Crystals of space group F-43m: lattice parameter a and formation energy

The table lists the calculated lattice parameter a and formation energy of 10 crystals of space group F-43m, obtained with LDA in ABINIT.

| crystal | a (Å) | formation energy (eV/atom) |
|---|---|---|
| HfSiO4 | 8.1133 | -3.361 |
| GeSnO4 | 8.3283 | -1.545 |
| GeCO4 | 7.0529 | -1.263 |
| Li2AgGe | 6.0912 | -0.385 |
| TiSiO4 | 7.8311 | -3.185 |
| SnSiO4 | 8.0625 | -2.231 |
| Li2AuSn | 6.3615 | -0.597 |
| KLiTaNbO6 | 7.8403 | -2.898 |
| Li2CuGe | 5.7837 | -0.377 |
| Li2ZnGe | 5.9739 | -0.381 |

HfSiO4 has the lowest formation energy (-3.361 eV/atom), and Li2CuGe the highest (-0.377 eV/atom). A higher formation energy tends to go with a smaller lattice parameter a. GeSnO4 departs from this: its formation energy is higher than that of TiSiO4 (-1.545 eV/atom against -3.185 eV/atom), yet its lattice parameter a is larger (8.3283 Å against 7.8311 Å). The mean formation energy is -2.414 eV/atom for the 6 crystals that contain oxygen and -0.435 eV/atom for the remainder.